For 12 crystals of two elements, the formation energy, density of states near the Fermi level and Fermi velocity given below were computed with GPAW 26.7.0 at the PBEsol level. The mean atomic mass requires no calculation and is obtained from the chemical formula.

```
crystal               formation energy (eV/atom)  mean atomic mass (u)  DOS within 0.2 eV of the Fermi level (states/eV per atom)  mean Fermi velocity (×10⁵ m/s)
Al2Mo (antifluorite)                       0.501                  50.0                                                        1.1                            3.61
CuRu (R-3m)                                0.308                  82.3                                                        1.1                            4.01
Co3Rh (P-6m2)                              0.065                  69.9                                                        1.1                            2.96
NiMo3 (P2/m)                               0.126                  86.6                                                        0.9                            3.49
CoAg3 (Cmmm)                               0.298                  95.6                                                        0.8                            4.09
CsSi (Cmcm)                                0.048                  80.5                                                        0.6                            3.25
YSe (zinc blende)                         -1.367                  83.9                                                        0.6                            5.32
GaSb (R-3m)                                0.142                  95.7                                                        0.5                           13.00
WN (NiAs type)                            -0.400                  98.9                                                        0.4                            8.14
AlSb (I-4m2)                               0.048                  74.4                                                        0.4                           11.63
Al2Cu (P4/mmm)                            -0.030                  39.2                                                        0.3                           10.83
BN (WC type)                               1.122                  12.4                                                        0.2                            8.86
```

In general, the density of states near the Fermi level is lower where the Fermi velocity is higher, although the relation is not strict. This tendency is not without exceptions. Although CuRu has the higher Fermi velocity (4.01 ×10⁵ m/s against 3.25 ×10⁵ m/s for CsSi), its density of states near the Fermi level of 1.1 states/eV per atom is higher than that of CsSi, 0.6 states/eV per atom.